# Calculated density and lattice parameter a of crystals of space group I-4

For 13 crystals of space group I-4, the density and lattice parameter a were calculated with SCAN, using VASP. The results are given in the following table. The column for the mean atomic mass was determined by the formula of each compound, not by the calculations.

```
crystal      density (g/cm³)  mean atomic mass (u)  a (Å)
BeSO4                    2.5                  17.5  4.479
Sc2AlGaN4                4.0                  30.3  4.696
AlGaIn2N4                6.1                  47.8  4.730
AlPO4                    2.2                  20.3  4.988
ZrHf2TiO8                8.0                  52.0  5.001
Y2AlGaN4                 5.3                  41.3  5.407
WMoPb2O8                 7.8                  68.5  5.429
AlPS4                    2.3                  31.0  5.577
Al2CdS4                  3.1                  42.1  5.578
Ba2WMoO8                 5.7                  56.9  5.616
AlPSe4                   3.9                  62.3  5.889
AlGaCuAgTe4              5.7                  97.3  6.076
MgCu2SnTe4               5.5                  97.6  6.187
```

In most cases, a higher mean atomic mass was accompanied by a larger lattice parameter a. This did not hold for AlGaIn2N4 and AlPS4. The mean atomic mass of AlGaIn2N4, 47.8 u, exceeded that of AlPS4, 31.0 u, but the lattice parameter a of AlGaIn2N4 was smaller, at 4.730 Å against 5.577 Å. Among these crystals, BeSO4 had the smallest lattice parameter a (4.479 Å) and MgCu2SnTe4 the largest (6.187 Å).